For this report, the band gaps of 7 crystals that contain oxygen were calculated with PBE using GPAW 26.7.0, and the results are collected in the following table. Before these calculations, the structures of the crystals had been relaxed with a different method, PBEsol. It should be said that the mean atomic mass does not come from the calculations but simply from the formula of each crystal.

| crystal | structure | band gap (eV) | mean atomic mass (u) |
|---|---|---|---|
| LuScAl2O6 | R3 | 4.849 | 37.0 |
| LuGaO3 | P6_3/mmc | 2.428 | 58.5 |
| ZrTi3O8 | Cm | 2.325 | 30.2 |
| Rb2Hf2O5 | P4/mmm | 1.976 | 67.5 |
| HfSnO4 | P-4m2 | 1.974 | 60.2 |
| SrCaTi2O6 | Fm-3m | 1.938 | 31.9 |
| CdCu3O4 | Pm-3m | 0.000 | 45.9 |

The two ends of the range of band gap are LuScAl2O6, with the largest band gap of 4.849 eV, and CdCu3O4, with the smallest band gap of 0.000 eV. The mean atomic mass does not follow the band gap in any obvious pattern across this set of crystals. Although the band gap of HfSnO4 (1.974 eV) is almost equal to that of SrCaTi2O6 (1.938 eV), the two crystals differ clearly in mean atomic mass, with 60.2 u and 31.9 u. The band gaps from PBE are usually smaller than the measured band gaps.